The table below collects the band gap and ionisation energy of 16 films with (11-20) faces, all of which were calculated at the PBE+D3(BJ) level with CP2K. The crystal structures used here had previously been relaxed with PBE.

```
crystal             crystal structure    film  band gap (eV)  ionisation energy (eV)
CsBiF6(11-20)                     R-3  12.4 Å          2.664                     9.5
AlGaO3(11-20)                     R-3   7.4 Å          2.168                     7.1
AlInO3(11-20)                     R3c   7.8 Å          1.667                     6.7
Al4GaP5(11-20)                    R3m   3.9 Å          2.225                     6.1
ZnCdTeSe(11-20)                  P3m1   4.4 Å          2.359                     5.8
AlGaPN(11-20)                     R3m   7.1 Å          0.983                     5.4
Al3In2As3P2(11-20)                R3m   8.2 Å          1.310                     5.4
Al4GaAs5(11-20)                   R3m   6.1 Å          0.336                     5.4
In4CdAs4S(11-20)                  R3m   4.3 Å          1.565                     5.2
AlInSbN(11-20)                    R3m   3.9 Å          1.471                     5.2
HgZnTe2(11-20)                    R3m   6.8 Å          1.049                     5.1
In2AsP(11-20)                     R3m   6.4 Å          0.629                     5.1
Al3Ga2SbAs4(11-20)                R3m   6.2 Å          0.276                     5.0
Ga3SbAs2(11-20)                  P3m1   4.2 Å          1.297                     5.0
Cs2O(11-20)                      R-3m  12.8 Å          0.558                     2.0
Sr2NF(11-20)                     R-3m   3.8 Å          0.569                     2.0
```

On the whole, the band gap and the ionisation energy rise together: where the band gap is larger, the ionisation energy is usually higher too. One departure from the trend concerns Ga3SbAs2(11-20) and Al4GaAs5(11-20). Although the band gap of Ga3SbAs2(11-20) is larger, at 1.297 eV compared with 0.336 eV, its ionisation energy is lower, 5.0 eV against 5.4 eV. A mean band gap of 0.902 eV is found for the 6 crystals that contain arsenic, whereas the others reach an average of 1.571 eV. The band gap spans the range from 0.276 eV for Al3Ga2SbAs4(11-20) to 2.664 eV for CsBiF6(11-20).